### Net spin moment per atom and density of states near the Fermi level in crystals of three elements

For 12 crystals of three elements I computed the net spin moment per atom and density of states near the Fermi level using PBEsol as implemented in CP2K 2026.2. The values are collected below.

```
crystal      structure  net moment per atom (μB)  DOS within 0.2 eV of the Fermi level (states/eV per atom)
CoAu3Sn4          P2/m                     0.000                                                       0.58
TiFeP     half-Heusler                     0.000                                                       1.55
LaCoSi          P4/nmm                     0.103                                                       0.48
NbCo2Ni         P4/mmm                     0.185                                                       0.62
TiAlO3             R3c                     0.200                                                       0.50
TaCrN2            R-3m                     0.465                                                       0.51
Fe2PI             R-3m                     0.529                                                       0.96
CsMnP           P4/nmm                     0.567                                                       0.83
FeNiB             Ima2                     0.779                                                       0.74
Mn2GeB          Pmn2_1                     0.868                                                       0.65
Mn3Zn4W         P4/mmm                     1.178                                                       0.51
Mn3NCl3          Pm-3m                     2.020                                                       0.29
```

I see no clear relation between the net spin moment per atom and the density of states near the Fermi level in this table.